Computed ionisation energy and band gap of selected sheets that contain lead

Using GPAW with LDA, the ionisation energy and band gap of 6 sheets that contain lead were calculated, and they are listed in the following table. The crystal structures had been relaxed with r2SCAN+D3(BJ) before these calculations.

```
crystal,form,ionisation energy (eV),band gap (eV)
HgPbTe2,single layer,5.461,0.5
PbI2,2 layers,6.522,2.3
PbF4,3 layers,10.890,2.3
SnPbI6,2 layers,6.330,0.7
PbO,3 layers,5.049,2.2
ZrPbBr6,single layer,7.156,2.6
```

ZrPbBr6 has the largest band gap in the table, 2.6 eV, and HgPbTe2 has the smallest, 0.5 eV. As a tendency, the ionisation energy increases with the band gap, so crystals with a larger band gap mostly show a higher ionisation energy. The tendency does not hold for PbO and HgPbTe2. Although the band gap of PbO is larger (2.2 eV against 0.5 eV), its ionisation energy is lower (5.049 eV against 5.461 eV).